Calculated volume per atom and density of crystals of space group P-6m2

The values below are volume per atom and density of 7 crystals of space group P-6m2, computed with r2SCAN as implemented in GPAW 26.7.0.

| crystal | volume per atom (Å³) | density (g/cm³) |
|---|---|---|
| Sr2IBrCl2 | 44.2 | 2.84 |
| Y2BeP2S | 25.0 | 3.10 |
| Sr2Au2AsP | 24.1 | 7.74 |
| CuAg2Sn | 18.1 | 9.12 |
| Cu7Ir | 13.3 | 9.97 |
| TaNbCo6 | 11.7 | 11.10 |
| Zr3W2N5 | 11.3 | 10.44 |

Where the density is higher, the volume per atom is usually smaller. Against this tendency, TaNbCo6 combines a higher density than Zr3W2N5 (11.10 g/cm³ against 10.44 g/cm³) with a volume per atom that is larger (11.7 Å³ against 11.3 Å³).

TaNbCo6 is denser than Zr3W2N5 even though it has the larger volume per atom. The reason is the mean atomic mass: 78 u for TaNbCo6 against 71 u for Zr3W2N5. Density is mean atomic mass divided by volume per atom, so the heavier atoms outweigh the extra volume. Of all entries, Sr2IBrCl2 has the largest volume per atom, 44.2 Å³, and Zr3W2N5 the smallest, 11.3 Å³.